## Calculated work function and surface energy for films that contain titanium

We consider 15 films that contain titanium. Their work function and surface energy were calculated with VASP at the PBEsol level and are listed below.

```
crystal          crystal structure    film  work function (eV)  surface energy (J/m²)
LiTi2O4(010)                  Imm2   6.0 Å               2.664                  0.865
TiTaSi2(11-20)               P-6m2   4.4 Å               3.592                  2.091
TiNbN2(11-20)                P-6m2   8.7 Å               3.967                  2.902
HfTi2Nb3C6(100)               C2/m  19.9 Å               3.974                  1.806
Ti3WC4(11-20)                 R-3m   4.6 Å               4.171                  3.767
Ti3Sn(110)                   Fm-3m   6.9 Å               4.177                  1.732
TiH2(101)                   I4/mmm  12.6 Å               4.242                  1.536
TiTaSi4(001)                  P2/c   6.2 Å               4.293                  2.746
TiAl6Ni(010)                  C2/m   5.9 Å               4.378                  1.503
TiAl2Cu(100)                Pmn2_1   4.1 Å               4.383                  1.692
TiRu2Sn(110)               Heusler   8.8 Å               4.404                  2.264
TiCoSi(100)                   Pnma   6.1 Å               4.698                  2.877
HfTiW2O8(010)                 Cmmm   3.4 Å               4.736                  1.365
TiIrSi2(010)                P2_1/m   4.0 Å               4.919                  1.669
TiNi4W(100)                   C2/m  15.4 Å               4.961                  2.872
```

The surface energy ranges from 0.865 J/m² for LiTi2O4(010) to 3.767 J/m² for Ti3WC4(11-20). The surface energy does not follow the work function in any evident way here. The work function of TiTaSi4(001), 4.293 eV, lies close to that of TiAl6Ni(010), 4.378 eV. The surface energy, however, is 2.746 J/m² for TiTaSi4(001) and 1.503 J/m² for TiAl6Ni(010).